Band gap, mean nearest-neighbour distance and formation energy in crystals of space group Cm that contain selenium

The table lists the band gap, mean nearest-neighbour distance and formation energy of 13 crystals of space group Cm that contain selenium. All values were calculated with PBEsol in VASP 6.6.1. Whether every crystal here can be made is not shown by these calculations. Some have only been described on paper.

```
crystal          band gap (eV)  mean nearest-neighbour distance (Å)  formation energy (eV/atom)
Zn5CdSe3S3                1.37                               2.3670                       -0.70
CsK3Se6                   0.71                               2.7853                       -0.80
Cd3PbSe2S2                0.44                               2.6072                       -0.47
Cd5HgSe3S3                0.42                               2.5578                       -0.51
ZnCd5TeSe5                0.37                               2.5875                       -0.53
Cd6TeSe4S                 0.33                               2.6153                       -0.53
Zn2Sn2Te3Se               0.00                               2.7344                       -0.26
Zr4Se3S5                  0.00                               2.5803                       -1.48
TiSeS                     0.00                               2.4288                       -1.22
ZrSeS                     0.00                               2.5897                       -1.45
Ge2BiSbTe2Se3             0.00                               2.7109                       -0.17
Cu4Hg2GePbSe2S6           0.00                               2.3342                       -0.25
Ti5Se3S                   0.00                               2.5137                       -1.21
```

Knowing the mean nearest-neighbour distance of a crystal here says little about its formation energy. ZnCd5TeSe5 and ZrSeS have nearly the same mean nearest-neighbour distance, 2.5875 Å and 2.5897 Å. Their formation energy differs clearly: -0.53 eV/atom against -1.45 eV/atom.